# Calculated maximum atomic spin moment, band gap on the k-point mesh and formation energy of crystals that contain cobalt

The table lists the maximum atomic spin moment, band gap on the k-point mesh and formation energy of 13 crystals that contain cobalt, as calculated with PBE+U in VASP. A gap below 0.1 eV counts as zero. The mean atomic mass column is obtained from the formula alone, not from the calculations.

| crystal | structure | max. spin moment of an atom (μB) | gap on the k-point mesh (eV) | formation energy (eV/atom) | mean atomic mass (u) |
|---|---|---|---|---|---|
| K4CoPd3F12 | P-1 | 2.7 | 0.0 | −2.25 | 38 |
| EuCoGe | Pnma | 6.7 | 0.0 | −0.29 | 95 |
| GdCo12Cu | Fm-3c | 7.0 | 0.0 | −0.01 | 66 |
| FeCo2MoO6 | R3 | 4.2 | 0.4 | −1.58 | 37 |
| K4CoO3 | Cc | 2.5 | 1.1 | −1.40 | 33 |
| AlGaCo2O5 | P6_3/mmc | 2.7 | 1.2 | −2.04 | 33 |
| Na11Li3Co2O9 | P3 | 2.6 | 1.2 | −1.53 | 21 |
| TiMnCo2O6 | R3 | 3.2 | 1.3 | −2.13 | 32 |
| Ca7CoPb2O12 | C2 | 2.6 | 1.4 | −2.52 | 43 |
| CrTl2CoF7 | Imma | 2.9 | 1.7 | −2.50 | 59 |
| CsRb2Co2F9 | P6_3/mmc | 3.2 | 1.8 | −2.62 | 42 |
| Na3CoF6 | P2_1/c | 3.3 | 2.2 | −2.73 | 24 |
| Ta2Co4O9 | P-3c1 | 2.7 | 2.2 | −2.26 | 49 |

Crystals with a larger band gap on the k-point mesh tend to have a lower formation energy. This does not hold for every pair. Na11Li3Co2O9 has a larger band gap on the k-point mesh than K4CoPd3F12 (1.2 eV against 0.0 eV), but a higher formation energy (−1.53 eV/atom against −2.25 eV/atom).